The table lists Debye temperature and density for 11 crystals of space group I-4m2. All values were calculated with PBEsol in the unnamed code.

| crystal | elastic Debye temperature (K) | density (g/cm³) |
|---|---|---|
| TiTa2NbGe4 | 324.30 | 9.47 |
| TaAl2Ru | 356.45 | 9.32 |
| Nb4CN2 | 637.14 | 8.20 |
| GaIn2Bi3 | 146.58 | 7.16 |
| PdSiGe | 163.54 | 6.81 |
| Lu2VAsO8 | 429.74 | 6.64 |
| AlGa2As3 | 345.97 | 4.76 |
| Mg2Zn2CdSe5 | 234.20 | 4.57 |
| Mg3Te2Se | 197.01 | 3.66 |
| Mg5Te4S | 197.06 | 3.58 |
| BaMgAl3 | 373.02 | 3.30 |

Is density related to Debye temperature in this table? Not in any clear way.